Table of mean nearest-neighbour distance and density for crystals that contain mercury

The values of mean nearest-neighbour distance and density shown here for 12 crystals that contain mercury come from PBE+D3(BJ) calculations carried out in VASP. The mean atomic mass is not a calculated result. It follows directly from the chemical formula.

| crystal | structure | mean nearest-neighbour distance (Å) | density (g/cm³) | mean atomic mass (u) |
|---|---|---|---|---|
| HgPtSb3 | I4mm | 2.851 | 11.0 | 152.2 |
| ZnHgBiI | P3m1 | 2.782 | 7.0 | 150.5 |
| Hg4TeSe2S | P3m1 | 2.658 | 7.7 | 140.0 |
| MgHgTe10 | C2/m | 2.838 | 6.6 | 125.1 |
| HgS | NiAs type | 2.775 | 9.1 | 116.3 |
| Zn2HgBiP | P4mm | 2.646 | 7.8 | 114.3 |
| CdHgSbF | P-6m2 | 2.704 | 7.0 | 113.4 |
| Cs2CdHgBr6 | Fm-3m | 3.007 | 5.1 | 105.8 |
| CdHgS2 | R3m | 2.547 | 6.1 | 94.3 |
| CdHgPF | P-6m2 | 2.491 | 7.0 | 90.7 |
| In2Ag2HgS5 | P3m1 | 2.466 | 5.2 | 80.6 |
| HgSO4 | F-43m | 1.596 | 3.2 | 49.4 |

On the whole, crystals with a higher mean atomic mass also have a higher density, though the trend is not strict. This does not hold for ZnHgBiI and HgS. The mean atomic mass of ZnHgBiI is higher (150.5 u against 116.3 u), but its density of 7.0 g/cm³ is lower than the 9.1 g/cm³ of HgS.

ZnHgBiI is less dense than HgS despite its heavier atoms. This is because each atom occupies more space: 35.52 Å³ against 21.33 Å³. The mean atomic mass of HgPtSb3 and of ZnHgBiI is nearly identical, at 152.2 u and 150.5 u, yet the density is 11.0 g/cm³ for HgPtSb3 and 7.0 g/cm³ for ZnHgBiI. The density ranges from 3.2 g/cm³ for HgSO4 up to 11.0 g/cm³ for HgPtSb3.

Some of these crystals exist only on paper, and calculations like these do not show which of them can be made.